Calculated density, Debye temperature, band gap and elastic constant C12 of crystals that contain oxygen

The table below lists the density, Debye temperature, band gap and elastic constant C12 of 8 crystals that contain oxygen, as calculated with PBEsol in the unnamed code. The band gaps obtained here with PBEsol were likely to underestimate the measured ones, as is typical for this method.

```
crystal	structure	density (g/cm³)	elastic Debye temperature (K)	band gap (eV)	C12 (GPa)
SrSb2O6	P-31m	5.429	402	2.96	105
AlGaO3	R3c	5.280	766	3.89	168
KBiO2	R-3m	6.765	311	0.86	50
La2Mn2O7	Fd-3m	6.267	549	0.79	140
Al3GaO6	R-3	4.388	814	4.76	137
La2ReO5	P4/n	7.878	370	0.80	115
Zn2AlAgO4	I-42m	5.670	329	0.21	139
ThSeO	P4/nmm	9.730	328	0.58	90
```

The table showed a tendency for the elastic constant C12 to be higher in crystals where the Debye temperature was higher. Compared with Zn2AlAgO4, SrSb2O6 had a higher Debye temperature, 402 K against 329 K, and yet a lower elastic constant C12, 105 GPa against 139 GPa, contrary to the tendency. No crystal in the table exceeded AlGaO3 in elastic constant C12 (168 GPa), and none fell below KBiO2 (50 GPa). The crystals Zn2AlAgO4 and ThSeO had nearly the same Debye temperature (329 K and 328 K) but clearly different values of elastic constant C12 (139 GPa and 90 GPa).